**Crystals of space group P4/mmm: density, Debye temperature and minimum optical phonon frequency**

The table below lists density, Debye temperature and minimum optical phonon frequency for 10 crystals of space group P4/mmm, all calculated with PBE in VASP.

| crystal | density (g/cm³) | elastic Debye temperature (K) | min. optical phonon at Γ (cm⁻¹) |
|---|---|---|---|
| MgSnTe2 | 5.507 | 229.6 | 41 |
| SrCaSn2O6 | 5.601 | 533.2 | −125 |
| MgIn3 | 5.969 | 150.3 | 34 |
| YPbPS | 6.044 | 297.0 | 61 |
| InAlN2 | 6.392 | 659.8 | −163 |
| Al3NiAg2 | 6.515 | 287.9 | 58 |
| ZnCdO2 | 7.169 | 388.5 | −120 |
| BaHfAl2O6 | 7.261 | 604.4 | −223 |
| Ba2Sn3PbO9 | 7.543 | 454.4 | −79 |
| AlMo3 | 8.393 | 402.0 | 149 |

In most cases, a crystal whose minimum optical phonon frequency is higher has a lower Debye temperature. Against the trend, AlMo3 combines a higher minimum optical phonon frequency than MgIn3 (149 cm⁻¹ versus 34 cm⁻¹) with a higher Debye temperature (402.0 K versus 150.3 K). A negative value in the phonon table marks an imaginary frequency. The presence of one means this form of the structure is not stable.